The table lists change in volume per atom and distance to the site's neighbours for 11 germanium-doped crystals. All values were calculated at the LDA level with VASP.

```
crystal     crystal structure                      defect  change in volume (%)  mean distance to neighbours (Å)
GaAlN2                   P3m1  Ge-doped, cell of 36 atoms                   1.1                           1.9009
ScAl2Ga3N6               P3m1  Ge-doped, cell of 36 atoms                   0.4                           1.8841
Mg2C             antifluorite  Ge-doped, cell of 48 atoms                  −0.5                           2.1608
CsAlO2                  Fd-3m  Ge-doped, cell of 32 atoms                   2.5                           1.8341
In                     I4/mmm  Ge-doped, cell of 27 atoms                  −1.2                           3.2041
Al4CuRu                  R-3m  Ge-doped, cell of 24 atoms                  −0.7                           2.4069
ZnCdPF                  P-6m2  Ge-doped, cell of 32 atoms                   1.1                           2.4620
Mg2AlGa3O8               Imm2  Ge-doped, cell of 28 atoms                   1.6                           2.0120
Si5Sn                    C2/m  Ge-doped, cell of 36 atoms                  −1.3                           2.3856
Ga3As2N                  P3m1  Ge-doped, cell of 24 atoms                  −0.2                           2.3519
Al3AsP2                 I-4m2  Ge-doped, cell of 30 atoms                  −0.2                           2.3766
```

The largest change in volume per atom in the table is that of Ge-doped CsAlO2 (2.5 %), the smallest that of Ge-doped Si5Sn (−1.3 %). In most cases, the larger the change in volume per atom, the smaller the distance to the site's neighbours. Ge-doped ZnCdPF and Ge-doped Mg2C do not follow this tendency. The change in volume per atom of Ge-doped ZnCdPF is larger (1.1 % vs. −0.5 %), yet its distance to the site's neighbours is larger than that of Ge-doped Mg2C (2.4620 Å vs. 2.1608 Å). Crystals that contain aluminium (6 entries) have a mean change in volume per atom of 0.8 %, the others one of −0.4 %.